# Table of volume per atom, transverse speed of sound and longitudinal speed of sound for crystals of space group P2_1/c that contain oxygen

Here we collect calculated volume per atom, transverse speed of sound and longitudinal speed of sound for 6 crystals of space group P2_1/c that contain oxygen. The calculations used SevenNet-l3i5+D3(BJ) and were run in SevenNet.

| crystal | volume per atom (Å³) | transverse speed of sound (km/s) | longitudinal speed of sound (km/s) |
|---|---|---|---|
| HfO2 | 11.5 | 3.1 | 5.5 |
| Ca2HfSnO6 | 12.7 | 3.7 | 6.6 |
| ZrHfO4 | 12.9 | 3.5 | 6.8 |
| KAuO2 | 16.2 | 1.8 | 3.5 |
| BaLa2HfO6 | 16.4 | 2.6 | 5.0 |
| SrSnO2 | 17.1 | 2.2 | 3.9 |

The volume per atom ranges from 11.5 Å³ for HfO2 to 17.1 Å³ for SrSnO2. The transverse speed of sound and the volume per atom tend to move in opposite directions here: a higher transverse speed of sound usually comes with a smaller volume per atom. Compare Ca2HfSnO6 with HfO2. Although Ca2HfSnO6 has the higher transverse speed of sound (3.7 km/s versus 3.1 km/s), its volume per atom of 12.7 Å³ is larger than the 11.5 Å³ of HfO2.